The table below lists the mean nearest-neighbour distance, density and band gap of 10 crystals of space group I222. I calculate all values with PBEsol in VASP 6.6.1.

| crystal | mean nearest-neighbour distance (Å) | density (g/cm³) | band gap (eV) |
|---|---|---|---|
| BaAg2SnS4 | 2.52 | 5.143 | 0.3 |
| Zr6HfMoO16 | 2.05 | 5.341 | 0.0 |
| CaAu2SiS4 | 2.27 | 5.529 | 0.9 |
| HfTa4NbSi12 | 2.57 | 8.452 | 0.0 |
| BaAg2SnSe4 | 2.65 | 5.963 | 0.0 |
| AlGaIn2Te4 | 2.86 | 6.181 | 0.0 |
| LiInAg6S4 | 2.41 | 5.498 | 1.1 |
| CaAg2SiS4 | 2.32 | 4.199 | 0.4 |
| GaInTe2 | 2.86 | 6.401 | 0.0 |
| GaInSe2 | 2.66 | 5.821 | 0.0 |

- The density ranges from 4.199 g/cm³ for CaAg2SiS4 up to 8.452 g/cm³ for HfTa4NbSi12.
- I see a tendency for the density to be higher in crystals whose mean nearest-neighbour distance is larger.
- Against this tendency, BaAg2SnS4 has a larger mean nearest-neighbour distance than CaAu2SiS4 (2.52 Å against 2.27 Å) and yet a lower density (5.143 g/cm³ against 5.529 g/cm³).
- AlGaIn2Te4 and HfTa4NbSi12 break the trend too: AlGaIn2Te4 has the larger mean nearest-neighbour distance (2.86 Å against 2.57 Å), yet its density of 6.181 g/cm³ is lower than the 8.452 g/cm³ of HfTa4NbSi12.